**Sheets that contain selenium, calculated ionisation energy and electron affinity**

This record gives calculated ionisation energy and electron affinity for 8 sheets that contain selenium. The calculations were run in VASP 6.6.1 with LDA. Structural relaxation had been done separately, with r2SCAN+D3(BJ).

```
crystal,form,ionisation energy (eV),electron affinity (eV)
ZrHf3Se3S5,2 layers,6.1,5.5
Sn2SeS3,2 layers,6.4,5.5
Bi2Se3,2 layers,5.5,4.6
MoSeS,4 layers,5.4,4.4
GaSe,4 layers,5.4,4.4
In2TeSe,2 layers,5.3,4.4
Ga4TeSe3,2 layers,5.4,4.2
WSeS,3 layers,5.2,4.1
```

The mean electron affinity was 4.9 eV among the 4 crystals that contain sulfur and 4.4 eV among the rest. Crystals with a larger electron affinity generally had a higher ionisation energy as well. The trend did not hold for In2TeSe compared with Ga4TeSe3. Although In2TeSe had the larger electron affinity (4.4 eV versus 4.2 eV), its ionisation energy (5.3 eV) was lower than that of Ga4TeSe3 (5.4 eV).